Density of states near the Fermi level, distance to the site's neighbours and change in volume per atom for point defects in crystals that contain hafnium

We calculated density of states near the Fermi level, distance to the site's neighbours and change in volume per atom for 7 point defects in crystals that contain hafnium. The method was PBE. The program was VASP. The results are listed below.

| crystal | crystal structure | defect | DOS within 0.4 eV of the Fermi level (states/eV per atom) | mean distance to neighbours (Å) | change in volume (%) |
|---|---|---|---|---|---|
| HfRh3 | Cu3Au type | Mo-doped, cell of 32 atoms | 0.83 | 2.7278 | −0.89 |
| Zr3HfC2N2 | Cm | 25% S | 0.30 | 2.4961 | 5.54 |
| HfC | rock salt | S-doped, cell of 54 atoms | 0.15 | 2.4733 | 1.39 |
| Hf5Al2C3 | R-3m | 11.1% B | 0.31 | 2.3312 | 0.89 |
| Zr2Hf2C3N | C2/m | 25% Nb, +0.8% biaxial strain in the (10-10) plane | 0.25 | 2.2913 | −0.89 |
| Hf7TiC4N4 | Pmm2 | Mo-doped, cell of 32 atoms | 0.26 | 2.2817 | −1.00 |
| ZrHfCN | P3m1 | 11.1% W | 0.31 | 2.2324 | −1.29 |

Crystals with a larger change in volume per atom mostly have a larger distance to the site's neighbours as well. S-doped HfC and Mo-doped HfRh3 run against this tendency. The change in volume per atom of S-doped HfC is larger, at 1.39 % against −0.89 %. Yet its distance to the site's neighbours is smaller, at 2.4733 Å against 2.7278 Å. The mean distance to the site's neighbours is 2.3254 Å for the 4 crystals that contain nitrogen. For the remaining crystals it is 2.5108 Å. The distance to the site's neighbours ranges from 2.2324 Å for ZrHfCN with 11.1% W to 2.7278 Å for Mo-doped HfRh3.